### Minimum direct gaps of crystals of two elements

The table below collects the minimum direct gaps for 9 crystals of two elements, computed with PBEsol0 in PySCF. For the structures, we used ones already relaxed with r2SCAN+D3(BJ), a separate method from the one used here. One column doesn't come from the calculations at all. The mean atomic mass follows directly from each formula.

\begin{tabular}{lrrr}
\hline
crystal & structure & mean atomic mass (u) & minimum direct gap (eV) \\
\hline
BS & P-3m1 & 21 & 4.9 \\
SiS2 & Ibam & 31 & 4.8 \\
BSe & P-3m1 & 45 & 4.6 \\
GeS2 & Ibam & 46 & 3.7 \\
SnS2 & Ibam & 61 & 3.7 \\
HfS2 & CdI2 type & 81 & 3.5 \\
SnS2 & CdI2 type & 61 & 3.4 \\
Bi2S3 & R-3m & 103 & 1.9 \\
InSe & P6\_3/mmc & 97 & 1.7 \\
\hline
\end{tabular}

Broadly, crystals with a larger minimum direct gap have a lower mean atomic mass, though not every pair follows this. Not every pair fits. With 3.5 eV, HfS2 has a larger minimum direct gap than SnS2 (CdI2 type) (3.4 eV), and still its mean atomic mass of 81 u is higher than that of SnS2 (CdI2 type), 61 u. Of all the crystals here, BS gives the largest minimum direct gap, 4.9 eV, and InSe the smallest minimum direct gap, 1.7 eV.